**Crystals of space group P-6m2 that contain germanium: lattice parameter a and density of states near the Fermi level**

For 6 crystals of space group P-6m2 that contain germanium we calculated the lattice parameter a and density of states near the Fermi level with r2SCAN+rVV10, using the unnamed code, and the results are collected in the following table.

| crystal | a (Å) | DOS within 0.2 eV of the Fermi level (states/eV per atom) |
|---|---|---|
| ZrWGe2 | 3.93 | 0.84 |
| In2CdGeO6 | 3.48 | 0.07 |
| Ni4SiGe | 3.91 | 0.55 |
| Pd4SiGe | 4.21 | 0.44 |
| Pt4SiGe | 4.11 | 0.40 |
| Co4SiGe | 3.89 | 0.80 |

The largest lattice parameter a belongs to Pd4SiGe (4.21 Å). The smallest lattice parameter a belongs to In2CdGeO6 (3.48 Å). Sorting by density of states near the Fermi level leaves the lattice parameter a without a clear pattern. The series Ni4SiGe 3.91 Å, Pd4SiGe 4.21 Å, Pt4SiGe 4.11 Å swaps one element for the next one down its group, and the lattice parameter a goes up at some steps and down at others.